Band gap, electron affinity, mean nearest-neighbour distance and ionisation energy for a set of films that contain phosphorus

For 13 films that contain phosphorus, the band gap, electron affinity, mean nearest-neighbour distance and ionisation energy below were computed with PBEsol using VASP.

| crystal | crystal structure | film | band gap (eV) | electron affinity (eV) | mean nearest-neighbour distance (Å) | ionisation energy (eV) |
|---|---|---|---|---|---|---|
| Al5As4P(100) | I-4 | 4.5 Å | 0.718 | 4.89 | 2.3998 | 5.61 |
| AlGa4AsP4(11-20) | R3m | 3.9 Å | 1.773 | 3.81 | 2.3001 | 5.58 |
| Al2Ga3P5(11-20) | R3m | 5.8 Å | 0.352 | 5.16 | 2.3375 | 5.52 |
| Al3In2As2P3(11-20) | R3m | 6.1 Å | 0.493 | 4.93 | 2.3980 | 5.42 |
| GaInP2(110) | I-42d | 6.0 Å | 0.528 | 4.79 | 2.3790 | 5.32 |
| Al2InBP4(11-20) | P3m1 | 7.5 Å | 1.301 | 4.02 | 2.2073 | 5.32 |
| Al5InAs3P3(010) | Cm | 17.9 Å | 0.854 | 4.46 | 2.3990 | 5.31 |
| Al3SbAsP(010) | Cm | 6.1 Å | 0.150 | 5.16 | 2.4226 | 5.31 |
| Al2Ga2P3Cl3(100) | C2 | 5.1 Å | 1.240 | 4.06 | 2.3505 | 5.30 |
| AlInAsP(010) | Pm | 14.3 Å | 0.841 | 4.40 | 2.4350 | 5.24 |
| Al4GaSb2P3(11-20) | R3m | 8.1 Å | 0.803 | 4.32 | 2.4335 | 5.13 |
| Mg2PCl(11-20) | P-6m2 | 13.4 Å | 1.433 | 3.54 | 2.5396 | 4.97 |
| SrCd2SbP(11-20) | P3m1 | 4.5 Å | 1.096 | 3.32 | 2.7214 | 4.42 |

The mean nearest-neighbour distance is largest for SrCd2SbP(11-20), at 2.7214 Å, and smallest for Al2InBP4(11-20), at 2.2073 Å. The ionisation energy mostly falls as the mean nearest-neighbour distance rises: a larger mean nearest-neighbour distance tends to come with a lower ionisation energy. Al5As4P(100) goes against this: its mean nearest-neighbour distance is larger than that of Al2InBP4(11-20) (2.3998 Å against 2.2073 Å), yet its ionisation energy is higher (5.61 eV against 5.32 eV).